We calculated the ionisation energy, electron affinity and band gap for 8 films that contain zinc with RPBE in SIESTA 5.4.2. The results are given in the table. All crystal structures had been relaxed beforehand with PBEsol.

| crystal | crystal structure | film | ionisation energy (eV) | electron affinity (eV) | band gap (eV) |
|---|---|---|---|---|---|
| NaZnSb(100) | P4/nmm | 4.4 Å | 3.03 | 2.3 | 0.7 |
| BaZnF4(110) | Cmc2_1 | 4.0 Å | 6.62 | 0.9 | 5.7 |
| Mg5ZnO6(100) | C2/m | 19.0 Å | 4.64 | 1.1 | 3.6 |
| ZnGeN2(010) | P2_1/c | 12.7 Å | 5.64 | 4.0 | 1.7 |
| ZnHg4Se5(11-20) | R3m | 6.4 Å | 5.11 | 3.8 | 1.3 |
| Ti3Zn2O8(0001) | R-3m | 14.1 Å | 6.32 | 4.0 | 2.3 |
| Mg4ZnO5(001) | Immm | 22.4 Å | 4.11 | 2.1 | 2.1 |
| ZnSnN2(11-20) | P3m1 | 6.8 Å | 4.88 | 4.6 | 0.2 |

The electron affinity was largest for ZnSnN2(11-20) and smallest for BaZnF4(110), with values of 4.6 eV and 0.9 eV. When the crystals were compared by band gap and by electron affinity, a larger band gap was mostly matched by a smaller electron affinity. This did not hold for Ti3Zn2O8(0001) and NaZnSb(100). Although the band gap was larger for Ti3Zn2O8(0001) (2.3 eV) than for NaZnSb(100) (0.7 eV), the electron affinity of Ti3Zn2O8(0001) (4.0 eV) was larger than that of NaZnSb(100) (2.3 eV).